The volume per atom and maximum atomic spin moment of 7 crystals of space group P-3, calculated at the PBE+U level with VASP 6.6.1, are listed in the table. The values of the mean atomic mass are derived from the composition alone and are not results of the calculations.

```
crystal,volume per atom (Å³),mean atomic mass (u),max. spin moment of an atom (μB)
Eu2TiNi3,20.65,87.98,6.7
Gd2Rh12As7,16.15,98.76,6.9
SrMn2P2O8,15.48,29.80,4.6
Na14Mn2O9,14.83,23.03,4.5
Eu2Cu12P7,14.66,61.11,6.7
Li3Cr2AgF12,12.22,25.59,2.1
Li14Mn2O9,9.69,14.04,4.5
```

The volumes per atom range from 9.69 Å³ for Li14Mn2O9 to 20.65 Å³ for Eu2TiNi3. In most cases, the mean atomic mass is higher where the volume per atom is larger. An exception is provided by Eu2TiNi3 and Gd2Rh12As7: Eu2TiNi3 has the larger volume per atom (20.65 Å³ against 16.15 Å³), yet its mean atomic mass is lower (87.98 u against 98.76 u).